# Crystals of three elements and their mean nearest-neighbour distance and minimum direct gap

For this table we took 10 crystals of three elements and ran r2SCAN calculations in GPAW 26.7.0 to get their mean nearest-neighbour distance and minimum direct gap.

| crystal | mean nearest-neighbour distance (Å) | minimum direct gap (eV) |
|---|---|---|
| Cs2ClF (R-3m) | 3.163 | 5.63 |
| LiBiS2 (R-3m) | 2.765 | 1.74 |
| CaMg2P2 (P-3m1) | 2.654 | 2.81 |
| Mg3Zn3P4 (P-43m) | 2.494 | 1.19 |
| Cu2BrCl (P3m1) | 2.350 | 0.89 |
| CoAgO2 (R-3m) | 2.082 | 0.68 |
| GeSnN2 (Ima2) | 1.955 | 1.77 |
| ScAlO3 (P4/mbm) | 1.917 | 2.66 |
| LiAsO3 (R-3) | 1.865 | 4.66 |
| HfGeO4 (I4_1/a) | 1.838 | 5.01 |

Between mean nearest-neighbour distance and minimum direct gap we found no clear relation in this table. Looking down the mean nearest-neighbour distance column, Cs2ClF came out on top with 3.163 Å, while HfGeO4 was at the other end with 1.838 Å.